The values in this table come from LDA calculations in CP2K 2026.2 and cover the work function and net spin moment per atom of 16 films that contain manganese. All calculations use structures relaxed beforehand with PBEsol.

\begin{tabular}{lrrrr}
\hline
crystal & crystal structure & film & work function (eV) & net moment per atom (μB) \\
\hline
MnFe2Co(110) & P4mm & 3.9 Å & 4.157 & 2.727 \\
MnFeCoNi(110) & Pmm2 & 4.0 Å & 4.287 & 2.224 \\
Mn2CoNi(110) & P4/mmm & 6.1 Å & 4.375 & 2.138 \\
MnZn(110) & CsCl type & 6.2 Å & 4.766 & 1.719 \\
Mn2CdSi(110) & P4/mmm & 5.8 Å & 4.461 & 1.424 \\
MnCo2Sb(110) & Heusler & 8.4 Å & 4.467 & 1.333 \\
MnZnSe2(10-10) & P-3m1 & 13.0 Å & 5.083 & 1.212 \\
LaMn2Si2(101) & I4/mmm & 3.7 Å & 4.831 & 1.207 \\
MnNi2Sn(110) & Heusler & 4.2 Å & 4.484 & 1.151 \\
MnP(100) & Pnma & 5.1 Å & 4.897 & 1.140 \\
MnGaNi2(100) & I4/mmm & 3.7 Å & 4.325 & 1.139 \\
MnAlGe(100) & P4/nmm & 3.8 Å & 4.386 & 1.052 \\
MnNi2Sb(110) & Heusler & 8.4 Å & 4.454 & 1.052 \\
CaMn2Ge2(100) & I4/mmm & 7.9 Å & 3.885 & 0.968 \\
MnS2(001) & Fd-3m & 9.3 Å & 5.430 & 0.911 \\
MnAl2Si(10-10) & P6\_3/mmc & 6.9 Å & 4.370 & 0.311 \\
\hline
\end{tabular}

MnS2(001) has the largest work function in the table, at 5.430 eV, and CaMn2Ge2(100) the smallest, at 3.885 eV. In this table, the net spin moment per atom and the work function show no clear relation.